Calculations with SevenNet-0+D3(BJ) in SevenNet gave the elastic constant C12, formation energy and elastic constant C13 of 14 crystals of space group P-6m2, which the table reports. The mean atomic mass is taken from the formula, not calculated.

| crystal | C12 (GPa) | mean atomic mass (u) | formation energy (eV/atom) | C13 (GPa) |
|---|---|---|---|---|
| Y2GaInO6 | 128 | 46 | -2.74 | 123.37 |
| Sc2GaInO6 | 158 | 37 | -2.65 | 116.83 |
| Lu4P2O3 | 67 | 90 | -2.50 | 79.80 |
| AlGaIn2O6 | 149 | 42 | -2.11 | 133.82 |
| AlGaBi2O6 | 139 | 61 | -1.80 | 150.50 |
| GaTlBi2O6 | 119 | 79 | -1.27 | 114.57 |
| ScNbAs2 | 96 | 72 | -0.97 | 107.46 |
| WMoSe2S2 | 91 | 84 | -0.84 | 20.47 |
| Al2SeS | 22 | 41 | -0.78 | -1.57 |
| AlGaIn2S6 | 77 | 52 | -0.75 | 57.60 |
| Ga2SeS | 29 | 63 | -0.64 | 5.71 |
| GaInSe2 | 31 | 86 | -0.52 | 14.31 |
| AlGaIn2Se6 | 69 | 80 | -0.51 | 45.30 |
| WMoTe2Se2 | 78 | 115 | -0.43 | 29.13 |

The elastic constant C12 and the elastic constant C13 tend to rise together: where the elastic constant C12 is higher, the elastic constant C13 is mostly higher as well. WMoSe2S2 and Lu4P2O3 depart from this tendency. The elastic constant C12 of WMoSe2S2 is higher (91 GPa against 67 GPa), but its elastic constant C13 is lower (20.47 GPa against 79.80 GPa). A further exception concerns Sc2GaInO6 and AlGaBi2O6: Sc2GaInO6 has the higher elastic constant C12 (158 GPa against 139 GPa), yet its elastic constant C13 is lower (116.83 GPa against 150.50 GPa). For the 6 crystals that contain selenium, the mean elastic constant C13 is 18.89 GPa. The remaining entries average 110.49 GPa. In the series AlGaIn2O6 133.82 GPa, AlGaIn2S6 57.60 GPa, AlGaIn2Se6 45.30 GPa, one element moves down a group of the periodic table, and the elastic constant C13 falls at every step. The elastic constant C13 ranges from -1.57 GPa for Al2SeS to 150.50 GPa for AlGaBi2O6.